This report covers 8 point defects in crystals that contain chromium. For each of them I calculated the maximum atomic spin moment and density of states near the Fermi level with PBE in VASP, and the table gives the values.

| crystal | crystal structure | defect | max. spin moment of an atom (μB) | DOS within 0.4 eV of the Fermi level (states/eV per atom) |
|---|---|---|---|---|
| CrMo3N4 | P-6m2 | Mn-doped, cell of 32 atoms | 2.535 | 0.55 |
| CrMoCN | Pmm2 | Mo-on-Cr antisite, cell of 32 atoms | 0.164 | 0.44 |
| Ti3Cr3Al2C4 | P3m1 | 11.1% Nb | 1.501 | 0.63 |
| NbCrP | Pnma | Ni-doped, cell of 24 atoms | 1.246 | 0.76 |
| CrCo2Si | Heusler | As-doped, cell of 32 atoms | 2.174 | 0.62 |
| CrW2MoN4 | P3m1 | Cr-on-Mo antisite, cell of 32 atoms | 0.013 | 0.54 |
| TiCrB | P-62m | 11.1% Cl | 1.163 | 0.72 |
| Cr2CuS4 | spinel | Li-doped, cell of 28 atoms | 2.715 | 0.42 |

In this table, the density of states near the Fermi level and the maximum atomic spin moment show no clear connection. Of the crystals in the table, Li-doped Cr2CuS4 has the largest maximum atomic spin moment (2.715 μB) and the Cr-on-Mo antisite in CrW2MoN4 the smallest maximum atomic spin moment (0.013 μB).

Although Mn-doped CrMo3N4 (0.55 states/eV per atom) and the Cr-on-Mo antisite in CrW2MoN4 (0.54 states/eV per atom) are nearly equal in density of states near the Fermi level, they differ clearly in maximum atomic spin moment, with 2.535 μB and 0.013 μB respectively. For the 3 entries that contain molybdenum, I get a mean maximum atomic spin moment of 0.904 μB. The other crystals give a mean of 1.760 μB.